The table below lists the formation energy and band gap of 7 crystals that contain cadmium, which I calculated with PBE+D3 in CP2K. The mean atomic mass follows from the formula alone and is not a result of the calculations. With PBE+D3, calculated band gaps usually come out smaller than experiment.

<table>
<tr><th>crystal</th><th>structure</th><th>formation energy (eV/atom)</th><th>mean atomic mass (u)</th><th>band gap (eV)</th></tr>
<tr><td>Li4ZnCdCl8</td><td>F-43m</td><td>-1.663</td><td>34.9</td><td>4.0</td></tr>
<tr><td>CdHgI4</td><td>P-4m2</td><td>-0.718</td><td>136.8</td><td>1.5</td></tr>
<tr><td>ZnCdSn2O6</td><td>Cm</td><td>-1.373</td><td>51.1</td><td>0.7</td></tr>
<tr><td>CdPbTe2</td><td>P3m1</td><td>-0.377</td><td>143.7</td><td>0.6</td></tr>
<tr><td>Cd3SeS2</td><td>C2</td><td>-0.608</td><td>80.1</td><td>0.4</td></tr>
<tr><td>CdHgO2</td><td>P3m1</td><td>-0.630</td><td>86.2</td><td>0.0</td></tr>
<tr><td>HgCdTe2</td><td>P3m1</td><td>-0.243</td><td>142.1</td><td>0.0</td></tr>
</table>

I obtain the highest formation energy for HgCdTe2, with -0.243 eV/atom, and the lowest for Li4ZnCdCl8, with -1.663 eV/atom. Crystals with a higher formation energy tend to have a higher mean atomic mass as well, although the trend is not without exceptions. This does not hold for Cd3SeS2 and CdHgI4. Although the formation energy of Cd3SeS2 is higher (-0.608 eV/atom compared with -0.718 eV/atom), its mean atomic mass of 80.1 u is lower than the 136.8 u of CdHgI4. The mean formation energy is -0.530 eV/atom among the 3 crystals that contain mercury and -1.005 eV/atom among the others.